## Results for crystals that contain tellurium: maximum zone-centre phonon frequency without LO shift, Young's modulus and elastic constant C44

This table holds maximum zone-centre phonon frequency without LO shift, Young's modulus and elastic constant C44 for 13 crystals that contain tellurium. The values come from PBE calculations run in VASP.

| crystal | max. phonon at Γ, no LO shift (cm⁻¹) | Young's modulus (GPa) | C44 (GPa) |
|---|---|---|---|
| BeTe (wurtzite) | 493.75 | 97.14 | 33.4 |
| Be2HgTe2Se (I-4m2) | 482.06 | 69.29 | 33.5 |
| Mg5Te2SeS2 (I-4m2) | 340.99 | 40.94 | 21.0 |
| MgCd3Te2S2 (P3m1) | 337.22 | 39.96 | 12.8 |
| Mg2Cd2Te3Se (R3m) | 288.96 | 35.17 | 11.3 |
| Hg3TeS2 (P3m1) | 252.73 | 36.00 | 11.4 |
| TaNbTe8 (P422) | 210.77 | 51.02 | 12.2 |
| ZnCd2Te2Se (P3m1) | 199.54 | 42.71 | 13.7 |
| Pb3TeSeS (P3m1) | 181.34 | 66.27 | 39.4 |
| InCuTe2 (P3m1) | 180.80 | 42.51 | 12.3 |
| NiCuTe2 (P-3m1) | 176.08 | 76.42 | 26.3 |
| Cd3Hg2Te4Se (I-4m2) | 157.08 | 35.44 | 18.6 |
| Pb2TeSe (P4/mmm) | 76.77 | 62.90 | 14.9 |

In most pairs, the crystal with the higher Young's modulus also has the higher elastic constant C44. TaNbTe8 and Cd3Hg2Te4Se go against this. The Young's modulus is 51.02 GPa for TaNbTe8 and 35.44 GPa for Cd3Hg2Te4Se, while the elastic constant C44 is 12.2 GPa for TaNbTe8 and 18.6 GPa for Cd3Hg2Te4Se, so TaNbTe8 has the lower elastic constant C44 despite its higher Young's modulus.